For 14 crystals of space group P4/mmm, the table gives the mean nearest-neighbour distance, density and density of states near the Fermi level as calculated with PBE in GPAW 26.7.0. The mean atomic mass is not a result of the calculations but follows directly from the formula.

```
crystal     mean nearest-neighbour distance (Å)  mean atomic mass (u)  density (g/cm³)  DOS within 0.2 eV of the Fermi level (states/eV per atom)
TlCuPb2O5                                  2.19                  84.7             9.77                                                       0.43
Ca2TaBiO6                                  2.23                  56.6             6.19                                                       0.10
Al4NiCu                                    2.48                  38.4             4.02                                                       0.36
Zn2AlNi3                                   2.50                  55.6             7.64                                                       0.49
GaNi3Hg2                                   2.62                 107.8            12.22                                                       0.55
Fe2PdIr                                    2.65                 102.6            12.56                                                       1.11
Zn2PdPt                                    2.66                 108.1            12.38                                                       0.32
CuIr2W                                     2.68                 158.0            18.32                                                       0.81
Sn2SN                                      2.70                  70.9             5.98                                                       0.63
Ta2Al5Cu                                   2.71                  70.0             7.35                                                       0.51
TiCu                                       2.72                  55.7             6.44                                                       1.33
Ba2TaAlSe6                                 2.74                  95.6             5.91                                                       0.22
ZnAg                                       2.75                  86.6             8.96                                                       0.25
InAu6Sn                                    3.00                 176.9            15.15                                                       0.33
```

Crystals with a higher mean atomic mass tend to have a higher density as well, though not without exception. The tendency does not hold for Ba2TaAlSe6 and Zn2AlNi3. Although Ba2TaAlSe6 has a higher mean atomic mass (95.6 u, compared with 55.6 u), its density is lower: 5.91 g/cm³ against 7.64 g/cm³. Since density is mean atomic mass over volume per atom, Ba2TaAlSe6 can fall below Zn2AlNi3 in density despite its heavier atoms. Its atoms occupy more room, at 26.9 Å³ compared with 12.1 Å³.